Calculated formation energy, Poisson's ratio and transverse speed of sound for crystals of space group P31m

Here we look at 12 crystals of space group P31m. For each one, the table gives the formation energy, Poisson's ratio and transverse speed of sound as calculated with MACE-MPA-0 using MACE 0.3.16.

```
crystal,formation energy (eV/atom),Poisson's ratio,transverse speed of sound (km/s)
Mg3Si2GeSb6,0.0336,0.42,1.3
TiW3Si2C6,0.1698,0.40,2.1
NiBi2,-0.0253,0.36,1.1
B6P5N,-0.3297,0.24,5.8
Li3AlGa2O6,-2.2042,0.29,3.5
MgZn3Cd2O6,-1.6052,0.37,2.3
Mg3Si2GeP6,-0.2559,0.36,2.6
Mg3Si2GeAs6,-0.1762,0.36,1.9
TaNbN,-0.8916,0.34,2.9
Mg3Si2GeN6,-0.7453,0.34,3.6
Ga6P5N,-0.3644,0.27,3.1
GePb6C5,1.2610,0.29,1.9
```

A quick scan shows that the transverse speed of sound ranges from 1.1 km/s for NiBi2 up to 5.8 km/s for B6P5N. As a general pattern, the formation energy tends to be lower where the transverse speed of sound is higher. Some crystals may not follow it. Not every pair follows it. Compare B6P5N and MgZn3Cd2O6: the transverse speed of sound of B6P5N is 5.8 km/s, that of MgZn3Cd2O6 is 2.3 km/s, but for the formation energy we find -0.3297 eV/atom for B6P5N and -1.6052 eV/atom for MgZn3Cd2O6, so the formation energy of B6P5N is higher.